# Crystals that contain sulfur: mean nearest-neighbour distance and degree of spin polarisation near the Fermi level

The table lists the mean nearest-neighbour distance and degree of spin polarisation near the Fermi level of 11 crystals that contain sulfur. All values were calculated with PBEsol in Quantum ESPRESSO.

```json
[
  {"crystal": "Cr3S4", "structure": "C2/m", "mean nearest-neighbour distance (Å)": 2.3274, "degree of spin polarisation (%)": 1.9},
  {"crystal": "Mn2CuSe2S", "structure": "P3m1", "mean nearest-neighbour distance (Å)": 2.4915, "degree of spin polarisation (%)": 7.8},
  {"crystal": "Mn2NiSe2S", "structure": "P3m1", "mean nearest-neighbour distance (Å)": 2.4230, "degree of spin polarisation (%)": 28.4},
  {"crystal": "Sr2Fe2S2OF2", "structure": "I4/mmm", "mean nearest-neighbour distance (Å)": 2.3102, "degree of spin polarisation (%)": 31.3},
  {"crystal": "Sr2CdMoS6", "structure": "I4/m", "mean nearest-neighbour distance (Å)": 2.5212, "degree of spin polarisation (%)": 41.9},
  {"crystal": "VS", "structure": "rock salt", "mean nearest-neighbour distance (Å)": 2.4043, "degree of spin polarisation (%)": 45.5},
  {"crystal": "Ba2Co2S2OF2", "structure": "I4/mmm", "mean nearest-neighbour distance (Å)": 2.3805, "degree of spin polarisation (%)": 52.5},
  {"crystal": "FeCu2GeS4", "structure": "I-42m", "mean nearest-neighbour distance (Å)": 2.2554, "degree of spin polarisation (%)": 53.8},
  {"crystal": "Mn2Co3S2", "structure": "R-3m", "mean nearest-neighbour distance (Å)": 2.2141, "degree of spin polarisation (%)": 57.5},
  {"crystal": "LaFeS3", "structure": "cubic perovskite", "mean nearest-neighbour distance (Å)": 2.4401, "degree of spin polarisation (%)": 69.2},
  {"crystal": "NaVS2", "structure": "R-3m", "mean nearest-neighbour distance (Å)": 2.5202, "degree of spin polarisation (%)": 99.1}
]
```

NaVS2 has the highest degree of spin polarisation near the Fermi level in the table, at 99.1 %. Cr3S4 has the lowest degree of spin polarisation near the Fermi level, at 1.9 %. For these crystals, the mean nearest-neighbour distance does not follow the degree of spin polarisation near the Fermi level in any clear way.